# Table of elastic constant C11, elastic constant C12 and maximum zone-centre phonon frequency without LO shift for crystals of space group R3m

Below are 9 crystals of space group R3m. Their elastic constant C11, elastic constant C12 and maximum zone-centre phonon frequency without LO shift come from calculations with PET-OMat-S in UPET 0.3.1.

| crystal | C11 (GPa) | C12 (GPa) | max. phonon at Γ, no LO shift (cm⁻¹) |
|---|---|---|---|
| Zr2Ti2CN3 | 431 | 144 | 624.7 |
| Ni2PdRu2Si10 | 176 | 122 | 350.8 |
| ZnRhP2 | 121 | 112 | 354.1 |
| HfTiGe | 108 | 108 | 277.0 |
| ZrHf2N2 | 354 | 97 | 486.2 |
| Cu5Se2S3 | 92 | 73 | 300.4 |
| Al4InAs2P3 | 130 | 44 | 449.7 |
| InCuSe2 | 87 | 42 | 218.0 |
| SrMgTeSe | 65 | 33 | 228.4 |

There is a trend in the table. Crystals with a higher elastic constant C11 tend to have a higher elastic constant C12. ZrHf2N2 and ZnRhP2 go against this trend. The elastic constant C11 of ZrHf2N2 is higher (354 GPa against 121 GPa). But its elastic constant C12 is lower (97 GPa against 112 GPa).